**Maximum shift of a host atom and defect formation energy, computed for arsenic interstitials**

Values of maximum shift of a host atom and defect formation energy for 15 arsenic interstitials are given below. They were computed with GPAW using PBEsol.

```
crystal     crystal structure                                                                    defect  max. shift of a host atom (Å)  defect formation energy (eV)
AlAs                 wurtzite                                         As interstitial, cell of 37 atoms                           1.40                         3.545
Ga2SbAs                   R3m                                         As interstitial, cell of 29 atoms                           0.86                         2.417
B6AsP5                     Cm                                         As interstitial, cell of 25 atoms                           1.22                         8.294
GaInAs2                  P3m1                                         As interstitial, cell of 37 atoms                           1.40                         2.104
AlGa2As3                 P3m1                                         As interstitial, cell of 25 atoms                           0.97                         3.251
AlGa4InAs6               P3m1                                         As interstitial, cell of 37 atoms                           1.46                         2.353
CdAs2                  I4_122                                         As interstitial, cell of 25 atoms                           0.91                         1.592
Al2AsP                    R3m                                         As interstitial, cell of 29 atoms                           1.08                         3.163
CdAs2O6                 P-31m                                         As interstitial, cell of 28 atoms                           1.64                         5.054
GaAs                    I-4m2  As interstitial, −3% biaxial strain in the (001) plane, cell of 33 atoms                           0.91                         3.723
ZrCuSiAs               P4/nmm                                         As interstitial, cell of 33 atoms                           2.09                         3.595
InAs                 wurtzite                                         As interstitial, cell of 37 atoms                           1.47                         2.197
Al4AsP3                 P-43m                                         As interstitial, cell of 33 atoms                           1.08                         3.508
Ga3AlAs4                 Amm2                                         As interstitial, cell of 33 atoms                           1.35                         3.160
Ga5InAs6                 Pmm2                                         As interstitial, cell of 25 atoms                           1.32                         2.823
```

Maximum shift of a host atom and defect formation energy show no clear relation in this table.